**Crystals of space group P-4m2: calculated band gaps**

The table lists the band gaps of 12 crystals of space group P-4m2, calculated with PBEsol in PySCF 2.15.1. The crystal structures had been relaxed beforehand with PBE. The mean atomic mass is not a result of the calculations but follows from the formula.

```json
[
  {"crystal": "AlBN2", "band gap (eV)": 2.88, "mean atomic mass (u)": 16.5},
  {"crystal": "ScNbO4", "band gap (eV)": 1.79, "mean atomic mass (u)": 33.6},
  {"crystal": "YNbO4", "band gap (eV)": 1.60, "mean atomic mass (u)": 41.0},
  {"crystal": "LaNbO4", "band gap (eV)": 1.29, "mean atomic mass (u)": 49.3},
  {"crystal": "LuNbO4", "band gap (eV)": 1.27, "mean atomic mass (u)": 55.3},
  {"crystal": "Ga2AsP", "band gap (eV)": 0.67, "mean atomic mass (u)": 61.3},
  {"crystal": "AlInAs2", "band gap (eV)": 0.42, "mean atomic mass (u)": 72.9},
  {"crystal": "PtIrMo6", "band gap (eV)": 0.00, "mean atomic mass (u)": 120.4},
  {"crystal": "Li2FeTe2", "band gap (eV)": 0.00, "mean atomic mass (u)": 65.0},
  {"crystal": "Li2TaTe2", "band gap (eV)": 0.00, "mean atomic mass (u)": 90.0},
  {"crystal": "AlInAs2N4", "band gap (eV)": 0.00, "mean atomic mass (u)": 43.5},
  {"crystal": "GeSn2C", "band gap (eV)": 0.00, "mean atomic mass (u)": 80.5}
]
```

A steady decrease of the band gap is seen when one element is replaced by the next in its group: ScNbO4 1.79 eV, YNbO4 1.60 eV, LaNbO4 1.29 eV. A higher mean atomic mass mostly goes with a smaller band gap. One departure from this is found for Ga2AsP compared with AlInAs2N4. The mean atomic mass is higher for Ga2AsP (61.3 u against 43.5 u), but the band gap is larger (0.67 eV against 0.00 eV).

Band gaps from PBEsol usually fall below the measured values.